Calculations with PBE in GPAW 26.7.0 provide the degree of spin polarisation near the Fermi level and maximum atomic spin moment of 18 crystals of three elements, which are given in the table below.

```
crystal            degree of spin polarisation (%)  max. spin moment of an atom (μB)
NaMnSb (P4/nmm)                               20.8                             3.561
MnCo2Si (Heusler)                             99.9                             2.906
Mg2MnB6 (C2/m)                                 0.7                             2.605
Mn2CoSi (F-43m)                               99.5                             2.532
TiCrCo4 (F-43m)                                7.8                             2.451
MnAl2Ni (P4/mmm)                              23.2                             2.137
CoCuPd (P3m1)                                 65.9                             1.834
Co8RhRu (P3m1)                                35.5                             1.786
Mn2WB4 (Immm)                                 36.6                             1.768
Mn6AlGe (P4/mmm)                              38.0                             1.742
TaVO4 (Cmmm)                                  95.9                             1.719
InCo2Ni (I4/mmm)                              73.5                             1.467
Hf3V2N5 (Immm)                                32.4                             1.436
AlCo2Mo (Heusler)                             62.5                             1.186
FeCo3B4 (Pm)                                  47.5                             1.022
NiCu2Ir (P3m1)                                34.4                             0.749
LiCo3C (Pm-3m)                                79.5                             0.718
ZnCuO2 (Pmc2_1)                               70.9                             0.565
```

The maximum atomic spin moment does not follow the degree of spin polarisation near the Fermi level in any evident way here. MnCo2Si shows the highest degree of spin polarisation near the Fermi level in the table (99.9 %), while the lowest belongs to Mg2MnB6 (0.7 %). Averaged over the 3 crystals that contain boron, the degree of spin polarisation near the Fermi level is 28.3 %. For the remaining crystals the mean is 56.0 %.